Table of lattice parameter a, density of states at the Fermi level and Fermi velocity for crystals with the Heusler structure

Below are lattice parameter a, density of states at the Fermi level and Fermi velocity for 9 crystals with the Heusler structure. They come from calculations with PBE, carried out in the unnamed code.

```
crystal   a (Å)  DOS at the Fermi level (states/eV per atom)  mean Fermi velocity (×10⁵ m/s)
TiNbMo2  6.3941                                         1.20                            4.75
LiTa2Mo  6.4047                                         0.83                            4.18
Ta2CdMo  6.5986                                         0.26                            2.38
Ta2HgMo  6.6108                                         0.31                            2.59
NbAlMo2  6.3609                                         0.87                            4.19
Ta2InMo  6.6321                                         1.60                            2.17
Ta2GaMo  6.4543                                         1.37                            2.70
Ni2AuSn  6.2051                                         0.55                            6.52
Ni2AgSn  6.1933                                         0.58                            6.06
```

Broadly, a larger lattice parameter a comes with a lower Fermi velocity in this table, although the pattern is not strict. The tendency does not hold for TiNbMo2 and NbAlMo2. Although TiNbMo2 has the larger lattice parameter a, 6.3941 Å compared with 6.3609 Å, its Fermi velocity of 4.75 ×10⁵ m/s is higher than the 4.19 ×10⁵ m/s of NbAlMo2. The lattice parameter a is largest for Ta2InMo, with 6.6321 Å, and smallest for Ni2AgSn, with 6.1933 Å.